In this example, VASP and r2SCAN were used to calculate the density, effective electron mass, effective hole mass and mean nearest-neighbour distance for 7 crystals that contain caesium, and the results are collected in the table below.

| crystal | structure | density (g/cm³) | electron mass (mₑ) | hole mass (mₑ) | mean nearest-neighbour distance (Å) |
|---|---|---|---|---|---|
| Cs3KAu4 | Im-3m | 6.819 | 0.280 | 0.196 | 3.65 |
| CsYHgSe3 | Cmcm | 5.706 | 0.273 | 0.492 | 2.86 |
| Cs4Pb4I9Br3 | Pm | 5.087 | 0.719 | 1.306 | 3.29 |
| Cs2ZnPbBr6 | P4/mmm | 4.663 | 0.356 | 0.232 | 2.93 |
| CsGeBr3 | cubic perovskite | 4.369 | 0.129 | 0.068 | 2.99 |
| CsSnI2Br | P4/mmm | 4.276 | 0.088 | 0.048 | 3.26 |
| CsAuC2N2 | R-3 | 3.702 | 0.753 | 1.813 | 1.64 |

As a general pattern, the effective hole mass tends to be larger where the effective electron mass is larger. Some crystals may not follow it. Exceptions do occur, such as Cs3KAu4 compared with CsYHgSe3. With 0.280 mₑ against 0.273 mₑ, Cs3KAu4 has the larger effective electron mass, but its effective hole mass (0.196 mₑ) is smaller than that of CsYHgSe3 (0.492 mₑ). The largest effective hole mass belongs to CsAuC2N2, at 1.813 mₑ. At the other end sits CsSnI2Br, whose effective hole mass of 0.048 mₑ is the smallest in the table.